## Calculated refractive index and band gap of crystals that contain bromine

The refractive index and band gap were calculated for 8 crystals that contain bromine. The method is PBE. The program is VASP. Relaxation of the structures was done earlier, with PBEsol. The mean atomic mass comes from the formula, not from the calculations.

| crystal | mean atomic mass (u) | long-wavelength refractive index | band gap (eV) |
|---|---|---|---|
| Na4BrCl3 (Pm-3m) | 35 | 1.61 | 4.871 |
| Na2BrCl (P4/mmm) | 40 | 1.64 | 4.609 |
| Na4Br3Cl (Pm-3m) | 46 | 1.67 | 4.406 |
| NaBr (rock salt) | 51 | 1.70 | 4.210 |
| Cs2BrCl (P4/mmm) | 95 | 1.74 | 4.878 |
| CsBr (CsCl type) | 106 | 1.77 | 4.657 |
| LiCuBrCl (P3m1) | 46 | 1.95 | 1.389 |
| LiAg2Br3 (Cmmm) | 77 | 2.29 | 0.890 |

Crystals with a higher refractive index mostly have a higher mean atomic mass. The tendency does not hold for LiCuBrCl and Cs2BrCl. The refractive index of LiCuBrCl is higher (1.95, against 1.74 for Cs2BrCl). Its mean atomic mass is lower (46 u, against 95 u). Measured band gaps are usually larger than those from PBE.